## Volume per atom and maximum zone-centre phonon frequency without LO shift of selected crystals of space group Amm2

We report the volume per atom and maximum zone-centre phonon frequency without LO shift of 8 crystals of space group Amm2. All values were obtained from PET-OMat-S+D3(BJ) calculations performed with UPET 0.3.1.

| crystal | volume per atom (Å³) | max. phonon at Γ, no LO shift (cm⁻¹) |
|---|---|---|
| AlGaIn2Sb3As | 30.16 | 299.50 |
| Al3B3As4P2 | 19.90 | 832.97 |
| GaBAsN | 16.53 | 1347.29 |
| TaNb2AsO10 | 16.23 | 974.00 |
| InBAsN | 19.56 | 1371.48 |
| TaNb2BiO10 | 18.08 | 936.71 |
| AlBAsN | 16.24 | 1306.30 |
| B5SbN6 | 10.34 | 1570.27 |

The volume per atom generally runs counter to the maximum zone-centre phonon frequency without LO shift, being smaller in crystals whose maximum zone-centre phonon frequency without LO shift is higher. This tendency is not without exceptions. Although InBAsN has the higher maximum zone-centre phonon frequency without LO shift (1371.48 cm⁻¹ against 974.00 cm⁻¹ for TaNb2AsO10), its volume per atom of 19.56 Å³ is larger than that of TaNb2AsO10, 16.23 Å³.